Results for crystals of space group R-3m that contain iodine: band gap and formation energy

The band gap and formation energy of 12 crystals of space group R-3m that contain iodine were computed in GPAW at the PBEsol level and are listed here.

```
crystal     band gap (eV)  formation energy (eV/atom)
KNaI2                3.71                       −1.53
NaIF2                2.40                       −1.71
CsICl2               2.12                       −1.27
Cs4ZrHfI12           1.73                       −1.49
Ca2AsI               1.36                       −1.50
Ba2PI                1.12                       −1.53
Hg2AsI               0.00                       −0.07
Cd2AsI               0.00                       −0.24
InCuI4               0.00                       −0.26
Mn2PI                0.00                       −0.13
Fe2PI                0.00                       −0.08
Zn2AsI               0.00                       −0.17
```

Where the band gap is larger, the formation energy is usually lower. CsICl2 and Ba2PI run against this tendency: CsICl2 has the larger band gap (2.12 eV against 1.12 eV), yet its formation energy is higher, −1.27 eV/atom against −1.53 eV/atom. Replacing one element by the next heavier one in its group does not shift the formation energy steadily: Zn2AsI −0.17 eV/atom, Cd2AsI −0.24 eV/atom, Hg2AsI −0.07 eV/atom.